## Computed formation energy and volume per atom for a set of crystals of space group I4/mmm

For 7 crystals of space group I4/mmm, the formation energy and volume per atom listed here were obtained from calculations with LDA, carried out in VASP 6.6.1. The column of mean atomic mass is derived from the chemical formulae rather than from the calculations.

| crystal | formation energy (eV/atom) | volume per atom (Å³) | mean atomic mass (u) |
|---|---|---|---|
| Cd3TeS2 | -0.42 | 21.8 | 88.2 |
| Lu2MgO4 | -3.53 | 10.8 | 62.6 |
| Sc3Ga2N5 | -1.46 | 10.3 | 34.4 |
| SnPb2TeSe2 | -0.43 | 28.5 | 136.4 |
| Sc3In2N5 | -1.35 | 11.5 | 43.5 |
| Al6Cu2Ru | -0.24 | 15.7 | 43.3 |
| Sc3Al2N5 | -1.90 | 10.0 | 25.9 |

The highest formation energy in the table belongs to Al6Cu2Ru (-0.24 eV/atom). The lowest is that of Lu2MgO4 (-3.53 eV/atom). In general, a larger volume per atom is accompanied by a higher formation energy, though the relation is not strict. An exception is found in SnPb2TeSe2 and Al6Cu2Ru. The volume per atom of SnPb2TeSe2 is larger (28.5 Å³ against 15.7 Å³), but its formation energy, at -0.43 eV/atom, is lower than that of Al6Cu2Ru, at -0.24 eV/atom.